### Calculated lattice parameter a and lattice parameter b of crystals of space group P2/c that contain oxygen

We ran PBEsol calculations in CP2K 2026.2 for 8 crystals of space group P2/c that contain oxygen and report their lattice parameter a and lattice parameter b in the following table.

```
crystal  a (Å)  b (Å)
YTaO4    5.099  5.410
ScNbO4   4.820  5.666
LaTaO4   5.306  5.688
NbInO4   4.876  5.819
TaAlO4   4.517  5.464
NbGaO4   4.634  5.596
ZnMoO4   4.677  5.749
LuNbO4   5.047  5.330
```

The largest lattice parameter a belongs to LaTaO4, at 5.306 Å. The smallest belongs to TaAlO4, at 4.517 Å. The lattice parameter b does not follow the lattice parameter a in any clear way in this set.